# Mean nearest-neighbour distance, density, density of states near the Fermi level and formation energy of crystals of space group R-3m that contain carbon

The table lists mean nearest-neighbour distance, density, density of states near the Fermi level and formation energy for 8 crystals of space group R-3m that contain carbon, calculated with r2SCAN in the unnamed plane-wave code.

\begin{tabular}{lrrrr}
\hline
crystal & mean nearest-neighbour distance (Å) & density (g/cm³) & DOS within 0.2 eV of the Fermi level (states/eV per atom) & formation energy (eV/atom) \\
\hline
In2CN & 2.3569 & 8.04 & 0.4 & 0.744 \\
Nb2GaC & 2.3472 & 7.61 & 0.4 & -0.548 \\
Nb5Al2C3 & 2.3251 & 6.63 & 0.3 & -0.662 \\
TaW2C & 2.3218 & 16.58 & 0.5 & 0.003 \\
Hf4VC5 & 2.2632 & 11.65 & 0.3 & -0.972 \\
Hf3C2 & 2.2625 & 12.47 & 0.5 & -0.942 \\
ScNbC2 & 2.2534 & 5.71 & 0.1 & -0.814 \\
Nb5CN4 & 2.1962 & 8.14 & 0.4 & -1.042 \\
\hline
\end{tabular}

Of all entries, In2CN has the largest mean nearest-neighbour distance (2.3569 Å) and Nb5CN4 the smallest mean nearest-neighbour distance (2.1962 Å). In most pairs, the crystal with the higher formation energy also has the larger mean nearest-neighbour distance. ScNbC2 and Hf4VC5 go against this. The formation energy is -0.814 eV/atom for ScNbC2 and -0.972 eV/atom for Hf4VC5, while the mean nearest-neighbour distance is 2.2534 Å for ScNbC2 and 2.2632 Å for Hf4VC5, so ScNbC2 has the smaller mean nearest-neighbour distance despite its higher formation energy.